Crystals of space group I4/mmm that contain aluminium, with formation energy, mean nearest-neighbour distance and density

Given below are formation energy, mean nearest-neighbour distance and density of 14 crystals of space group I4/mmm that contain aluminium, as calculated with PBE using VASP 6.6.1.

| crystal | formation energy (eV/atom) | mean nearest-neighbour distance (Å) | density (g/cm³) |
|---|---|---|---|
| Y2Sc2AlN5 | -1.56 | 2.1486 | 4.85 |
| Al2Fe | -0.37 | 2.4906 | 4.76 |
| AlInNiCu | -0.14 | 2.6493 | 7.49 |
| HfMn4Al8 | -0.34 | 2.5516 | 5.56 |
| Al2CoNi | -0.61 | 2.4784 | 5.98 |
| TiAl2Rh | -0.58 | 2.6834 | 5.73 |
| TaNbAl2 | -0.26 | 2.8328 | 8.09 |
| Al4In | 0.09 | 2.8766 | 3.96 |
| AlFe2W | -0.24 | 2.5422 | 10.59 |
| LaAl2Ga2 | -0.49 | 2.7355 | 5.36 |
| ZrMn4Al8 | -0.36 | 2.5562 | 4.74 |
| Sc4AlN5 | -1.70 | 2.1504 | 4.17 |
| Al4Ga | 0.01 | 2.8537 | 3.51 |
| TaAl2Cu | -0.01 | 2.6927 | 7.94 |

Of all entries, Al4In has the highest formation energy (0.09 eV/atom) and Sc4AlN5 the lowest (-1.70 eV/atom). A tendency is seen: as the formation energy rises, the mean nearest-neighbour distance mostly rises with it. Against this trend, the mean nearest-neighbour distance of AlFe2W (2.5422 Å) is smaller than that of LaAl2Ga2 (2.7355 Å), even though the formation energy of AlFe2W (-0.24 eV/atom) is higher than that of LaAl2Ga2 (-0.49 eV/atom).